The table lists the volume per atom, density and formation energy of 9 crystals of space group Pmm2 that contain gallium, calculated with PET-OMAD-S in UPET.

| crystal | volume per atom (Å³) | density (g/cm³) | formation energy (eV/atom) |
|---|---|---|---|
| GaCu6Si | 11.75 | 8.460 | -0.13 |
| GaCu6Ge | 12.09 | 8.986 | -0.08 |
| GaCu6Sn | 12.91 | 9.159 | -0.06 |
| GaCu6Pb | 13.45 | 10.159 | 0.06 |
| Zn3Ga2Pt3 | 14.45 | 13.232 | -0.38 |
| AlGa3SbN3 | 15.44 | 5.376 | -0.37 |
| MgGaP2C2 | 16.88 | 2.951 | 0.20 |
| ScNbGa2 | 17.73 | 6.492 | -0.31 |
| Al2GaInSb4 | 30.22 | 4.984 | -0.10 |

For these crystals, density and formation energy vary largely independently of one another. Along GaCu6Si -0.13 eV/atom, GaCu6Ge -0.08 eV/atom, GaCu6Sn -0.06 eV/atom, GaCu6Pb 0.06 eV/atom, the formation energy rises consistently as the varying element descends its group. The highest formation energy in the table belongs to MgGaP2C2 (0.20 eV/atom). The lowest belongs to Zn3Ga2Pt3 (-0.38 eV/atom).